# A comparison of mean nearest-neighbour distance, density and density of states near the Fermi level across crystals of space group I4/mmm

Calculations with r2SCAN in the unnamed code provide the mean nearest-neighbour distance, density and density of states near the Fermi level of the 18 crystals of space group I4/mmm shown in the table below. Of the quantities listed, only the mean atomic mass is independent of the calculations, since it is fixed by the formula.

```
crystal   mean atomic mass (u)  mean nearest-neighbour distance (Å)  density (g/cm³)  DOS within 0.2 eV of the Fermi level (states/eV per atom)
Fe2PdPt5                 149.2                                2.746           16.911                                                        0.7
Al3Fe4                    43.5                                2.504            5.675                                                        0.5
AgPdSn                   111.0                                2.730            9.868                                                        0.3
Fe2NiPt5                 143.2                                2.706           16.773                                                        0.6
ZrNb3N4                   53.2                                2.220            8.005                                                        0.5
Sc2Ge2B                   49.2                                2.234            4.243                                                        0.5
VPt3                     159.0                                2.730           17.933                                                        0.8
Ti3Ru2                    69.1                                2.644            7.750                                                        0.5
TaPd2                    131.3                                2.738           13.809                                                        0.4
Al3Ru4Mo                  72.6                                2.594            8.842                                                        0.4
TiPd2                     86.9                                2.669            9.477                                                        0.6
BaFe2As2                  79.8                                2.517            6.802                                                        0.6
CaCu2P2                   45.8                                2.482            4.898                                                        0.3
W3As4                    121.6                                2.617           12.491                                                        0.5
Ge2BC2                    36.0                                1.648            4.879                                                        0.1
Pb4Bi2O                  180.4                                2.776           10.171                                                        0.2
CuPt8                    180.5                                2.714           20.094                                                        1.1
Zr2Au                    126.5                                2.985            9.937                                                        0.4
```

As a rule, though with some exceptions, the crystals with a higher mean atomic mass are also those with a larger mean nearest-neighbour distance. CuPt8 departs from this trend. Its mean atomic mass is higher than that of Zr2Au (180.5 u against 126.5 u), yet its mean nearest-neighbour distance is smaller (2.714 Å against 2.985 Å).